# A comparison of band gap, mean nearest-neighbour distance, ionisation energy and surface energy across films with (100) faces

For 9 films with (100) faces, we collect here the band gap, mean nearest-neighbour distance, ionisation energy and surface energy as obtained from PBE calculations carried out in Quantum ESPRESSO.

```
crystal        crystal structure    film  band gap (eV)  mean nearest-neighbour distance (Å)  ionisation energy (eV)  surface energy (J/m²)
Cd4HgTe5(100)               Imm2   7.0 Å            1.3                               2.8236                     5.2                   0.20
TaVO5(100)                Pmn2_1   7.5 Å            2.0                               1.7526                     6.8                   0.38
LiP5(100)                 Pna2_1  15.7 Å            0.8                               2.2693                     4.6                   0.64
HfTiO4(100)               Pmn2_1   3.9 Å            4.3                               1.8441                     7.6                   0.42
Pb3SeS2(100)                Imm2   8.6 Å            1.2                               2.8157                     4.8                   0.21
SnO2(100)                 rutile  12.1 Å            1.3                               2.0635                     8.0                   1.06
SnPb4Se5(100)             I4/mmm   8.8 Å            0.9                               2.8690                     4.5                   0.24
TiSnO4(100)                I-4m2   5.8 Å            2.2                               1.9320                     6.4                   0.62
Ga2In3P5(100)              I-4m2   6.1 Å            0.5                               2.4724                     5.2                   0.67
```

The ionisation energy and the mean nearest-neighbour distance broadly move in opposite directions: where the ionisation energy is higher, the mean nearest-neighbour distance is usually smaller. Among the departures from this tendency is Cd4HgTe5(100). Its ionisation energy of 5.2 eV exceeds the 4.6 eV of LiP5(100), whereas its mean nearest-neighbour distance (2.8236 Å) is larger than the 2.2693 Å found for LiP5(100).